### Calculated band gap and electron affinity for films that contain oxygen

Below, the band gap and electron affinity of 6 films that contain oxygen are shown. These values were obtained from B3LYP calculations in the unnamed plane-wave code. Before these calculations, the structures had been relaxed with PBE.

| crystal | crystal structure | film | band gap (eV) | electron affinity (eV) |
|---|---|---|---|---|
| TaAlN2O(010) | Cc | 9.2 Å | 2.66 | 3.3 |
| HfTiO4(100) | C2/m | 12.2 Å | 3.99 | 2.8 |
| TiO2(001) | Pnma | 18.1 Å | 4.26 | 3.5 |
| V2Cd2O7(110) | C2/m | 5.5 Å | 4.36 | 4.1 |
| Zr3HfO8(010) | Immm | 10.4 Å | 4.39 | 3.8 |
| CO2(001) | P4_12_12 | 12.7 Å | 7.94 | 2.8 |

For these crystals, the electron affinity cannot be told from the band gap. No clear relation is found.